### Computed volume per atom, density, formation energy and maximum zone-centre phonon frequency without LO shift of selected crystals of space group P312

The table below gives the volume per atom, density, formation energy and maximum zone-centre phonon frequency without LO shift of 10 crystals of space group P312, calculated with MACE-MPA-0 in MACE 0.3.16.

```
crystal      volume per atom (Å³)  density (g/cm³)  formation energy (eV/atom)  max. phonon at Γ, no LO shift (cm⁻¹)
KMnCuCl6                     27.3              2.5                      -1.165                                   276
Ag2SnBiAsS6                  22.5              5.4                      -0.152                                   263
BaNbAsO6                     15.4              4.8                      -2.379                                   708
InAg5SbO6                    14.7              7.6                      -0.857                                   522
NbPbAsO6                     14.3              6.1                      -1.916                                   690
PbSbAsO6                     14.3              6.5                      -1.517                                   656
SrNbAsO6                     14.1              4.6                      -2.388                                   703
LuTiTeO6                     12.7              6.5                      -2.554                                   630
LuTiSeO6                     12.0              6.1                      -2.382                                   645
LuTiSO6                      10.8              6.0                      -2.355                                   674
```

- Of all entries, LuTiSO6 shows the smallest volume per atom, 10.8 Å³, while KMnCuCl6 shows the largest, 27.3 Å³.
- As a rule, the formation energy is higher where the volume per atom is larger, though the trend is not strict.
- For SrNbAsO6 and LuTiSO6, the relation is reversed. The volume per atom of SrNbAsO6 is larger (14.1 Å³ against 10.8 Å³), but its formation energy is lower (-2.388 eV/atom against -2.355 eV/atom).
- Replacing one element by the next in its group raises the volume per atom every time in this series: LuTiSO6 10.8 Å³, LuTiSeO6 12.0 Å³, LuTiTeO6 12.7 Å³.